## Calculated mean nearest-neighbour distance, formation energy and density for a set of crystals of space group I4/mmm

The mean nearest-neighbour distance, formation energy and density shown below for 15 crystals of space group I4/mmm were calculated with LDA, with every run done in GPAW 26.7.0.

| crystal | mean nearest-neighbour distance (Å) | formation energy (eV/atom) | density (g/cm³) |
|---|---|---|---|
| NaZn2Ga2 | 2.61 | −0.05 | 5.536 |
| BaRh2Ge2 | 2.61 | −0.77 | 8.084 |
| WAs2 | 2.63 | 0.18 | 10.694 |
| CaPd2P2 | 2.45 | −0.94 | 6.567 |
| WSi2 | 2.58 | −0.43 | 10.087 |
| AuSn2 | 2.96 | −0.09 | 10.782 |
| SrZn2Ag2 | 2.68 | −0.21 | 7.223 |
| CuAgSn | 2.66 | 0.02 | 9.342 |
| Al2Ni | 2.50 | −0.41 | 4.882 |
| TiAl2 | 2.76 | −0.26 | 3.648 |
| NiCu3 | 2.46 | 0.01 | 9.730 |
| SiGe2 | 2.70 | 0.37 | 5.665 |
| Cu3Pt | 2.55 | −0.11 | 13.371 |
| Al3W | 2.67 | −0.11 | 7.534 |
| Ca2Bi | 3.19 | −0.86 | 5.218 |

No clear relation between mean nearest-neighbour distance and density shows up in this table. NaZn2Ga2 and WAs2 have nearly the same mean nearest-neighbour distance (2.61 Å and 2.63 Å), but their density differs clearly: 5.536 g/cm³ against 10.694 g/cm³. At the two ends of the mean nearest-neighbour distance range stand Ca2Bi, at the top with 3.19 Å, and CaPd2P2, at the bottom with 2.45 Å.